### Crystals that contain silicon compared by density and formation energy

Below are the density and formation energy of 13 crystals that contain silicon. All values come from PBEsol calculations run in the unnamed code.

```
crystal     structure  density (g/cm³)  formation energy (eV/atom)
SiGe            I-4m2            5.032                        0.23
Zr2CuAuSi4      P-4m2            7.268                       -0.58
SiO2           P6_522            1.829                       -2.84
HfTi2SiO8          Pm            5.816                       -3.05
CoNiSiGe           Pm            7.403                       -0.48
Ti3SiC2      P6_3/mmc            4.612                       -0.93
Hf2TiTaSi4         Pm            9.232                       -0.77
Ni3RuSi8         Cmmm            5.163                       -0.45
Sr5W5Si6           Cm            6.870                        0.20
HfRuSi          P-62m           11.139                       -0.97
Si2C            Fd-3m            3.458                        0.59
VW4Si7Ge3          Cm            9.722                       -0.33
La2CdSiO6         R-3            7.010                       -2.82
```

In this table there is no clear relation between the density and the formation energy. If we take only the 3 crystals that contain hafnium, the mean density is 8.729 g/cm³. For the rest it is 5.837 g/cm³. For the density, the range runs from 1.829 g/cm³ for SiO2 up to 11.139 g/cm³ for HfRuSi.